**Calculated volume per atom and density for crystals of space group P4/mbm**

This table covers 10 crystals of space group P4/mbm. Its columns hold the volume per atom and density, which we obtain from PBEsol calculations in the unnamed code.

| crystal | volume per atom (Å³) | density (g/cm³) |
|---|---|---|
| V3B2 | 9.62 | 6.0 |
| NiPdB | 10.08 | 9.7 |
| Ta3B2 | 12.39 | 15.1 |
| Nb3B2 | 12.43 | 8.0 |
| Ti2IrSi2 | 14.37 | 8.0 |
| Ti2PdSi2 | 14.48 | 5.9 |
| Sc2AlSi2 | 16.98 | 3.4 |
| Hf2In5 | 22.63 | 9.8 |
| PbSeS | 24.55 | 7.2 |
| GaTlTeSe | 27.47 | 7.3 |

We see no clear link between the volume per atom and the density here. The density follows from two numbers: the mean atomic mass and the volume per atom. Their ratio, in u per Å³, times 1.6605 gives the density in g/cm³. The volume per atom is largest for GaTlTeSe and smallest for V3B2: 27.47 Å³ against 9.62 Å³.